## Table of crystals that contain gallium with their computed electron–phonon coupling constant and volume per atom

Let's start with the table. It holds the electron–phonon coupling constant and volume per atom of 9 crystals that contain gallium, all computed with PBEsol in the unnamed code.

| crystal | structure | electron–phonon coupling λ | volume per atom (Å³) |
|---|---|---|---|
| TaGa3 | I4/mmm | 0.168 | 15.4 |
| Ga3Ni2 | P-3m1 | 0.177 | 13.5 |
| Ti2GaN | R3m | 0.277 | 12.7 |
| Sc3GaO | Pm-3m | 0.312 | 15.9 |
| AlGa2Co2 | P-3m1 | 0.329 | 13.2 |
| Ga2Cu3Ag | P3m1 | 0.430 | 13.7 |
| GaNi | CsCl type | 0.493 | 11.9 |
| SrAl2Ga2 | P-3m1 | 0.565 | 23.5 |
| Ga4CuIr | I422 | 0.826 | 15.2 |

The electron–phonon coupling constant is largest for Ga4CuIr (0.826) and smallest for TaGa3 (0.168). Knowing the volume per atom of a crystal here doesn't let you guess its electron–phonon coupling constant. There is no clear pattern between them. TaGa3 (15.4 Å³) and Ga4CuIr (15.2 Å³) are close in volume per atom. In electron–phonon coupling constant they are clearly apart, at 0.168 and 0.826.